Calculations with r2SCAN in the unnamed plane-wave code gave the band gap and density for 16 crystals that contain zinc, which are tabulated below.

```
crystal     structure  band gap (eV)  density (g/cm³)
Zn2TeS           P3m1          0.746              5.0
ZnGa           P4/mmm          0.000              6.8
CaZn5CdNi5       P3m1          0.000              7.4
Zn3Sb2          Pn-3m          0.000              5.9
ZnAlInO4         Imma          2.797              5.8
HfZnCu2Se4      I-42m          1.184              6.2
HfZn4SiO8         I-4          3.037              5.7
ZnPbSe2        I4/mcm          0.000              7.6
Zn3CdSe2S2       P3m1          1.826              4.9
Ca5ZnO6          Amm2          2.502              3.2
MgZn2Sn3O6       P3m1          0.959              5.1
Mg3Zn2CdO6       P3m1          1.237              4.6
ZnGa2SiO6      P4/mmm          0.000              5.6
Zn5CdO6          P3m1          0.605              5.9
SrZn2Ag        P4/mmm          0.000              6.3
Mg6ZnO7          R-3m          4.316              4.1
```

The density tended to fall as the band gap rose. The tendency did not hold for HfZnCu2Se4 compared with ZnGa2SiO6: with a larger band gap (1.184 eV against 0.000 eV), HfZnCu2Se4 had a higher density, 6.2 g/cm³ against 5.6 g/cm³.

The extremes of the density were 7.6 g/cm³ for ZnPbSe2 and 3.2 g/cm³ for Ca5ZnO6. A mean density of 4.6 g/cm³ was found for the 3 crystals that contain magnesium, and one of 5.9 g/cm³ for the rest.